The table below lists the density of states near the Fermi level and maximum atomic spin moment of 11 point defects in crystals that contain nickel, calculated at the LDA level with FLEUR. The crystal structures used in these calculations had previously been relaxed at the PBEsol level.

| crystal | crystal structure | defect | DOS within 0.4 eV of the Fermi level (states/eV per atom) | max. spin moment of an atom (μB) |
|---|---|---|---|---|
| AlNi3 | Cu3Au type | 25% Ge | 1.0 | 0.000 |
| Ni7Pt | C2/m | 14.3% Pd | 1.6 | 0.731 |
| NiRu2 | P-3m1 | 25% Co | 1.4 | 1.292 |
| CoNi2Cu3 | P3m1 | 25% Ga | 0.8 | 1.571 |
| Co3Ni3Pt2 | Pmmm | 16.7% Pd | 1.3 | 1.764 |
| MnNiP | P-62m | 16.7% Se | 0.8 | 2.038 |
| FeCo2Ni | P4/mmm | 25% Al | 1.2 | 2.381 |
| FeNi3 | Cmmm | 16.7% Cu | 1.1 | 2.557 |
| Fe7Co4Ni3 | P4/mmm | 14.3% Cu | 1.1 | 2.649 |
| FeNi6Pt | P4/mmm | 16.7% Au | 1.2 | 2.741 |
| FeNiPdPt | Pmmm | 25% Al | 1.0 | 2.879 |

Averaged over the 4 crystals that contain platinum, the density of states near the Fermi level is 1.3 states/eV per atom, compared with 1.1 states/eV per atom for the others. In this set of crystals, knowing the density of states near the Fermi level gives little indication of the maximum atomic spin moment.